Table of minimum direct gap and density for crystals of three elements

For 16 crystals of three elements, the table gives minimum direct gap and density as calculated with r2SCAN+D3(BJ) in VASP 6.6.1. The mean atomic mass follows directly from each formula.

```
crystal     structure  minimum direct gap (eV)  mean atomic mass (u)  density (g/cm³)
AlH2N            P3m1                      5.7                  10.8              1.9
AlB5N6          P-6m2                      3.2                  13.8              2.3
PHF2       P2_12_12_1                      3.4                  17.5              2.4
NbCl3O        P-42_1m                      3.2                  43.1              3.1
B2AsN              C2                      1.8                  27.6              3.2
Al6SbAs5         P3m1                      1.3                  54.9              3.9
MgCdS2           R-3m                      2.2                  50.2              4.5
Sb4Se3S3       Pmc2_1                      1.2                  82.0              5.3
GaInTe3        Cmc2_1                      0.9                 113.5              5.9
PtSnS4           P2/m                      1.6                  73.7              5.9
Sb4Te3Se3          Pm                      0.5                 110.7              6.1
Pt2SnS6         P-31m                      1.5                  77.9              6.2
Mo2Se3S         P-6m2                      0.7                  76.8              6.5
HfSnSe4         P-3m1                      1.4                 102.2              6.6
Hf2TiSe6        P-3m1                      0.4                  97.6              6.7
ZnHgSe2         P-4m2                      0.4                 106.0              6.9
```

Crystals with a larger minimum direct gap mostly have a lower mean atomic mass. One exception is HfSnSe4. Its minimum direct gap is larger than that of Mo2Se3S, 1.4 eV against 0.7 eV, but its mean atomic mass is higher, 102.2 u against 76.8 u. The mean minimum direct gap is 3.6 eV among the 3 crystals that contain nitrogen and 1.4 eV among the rest.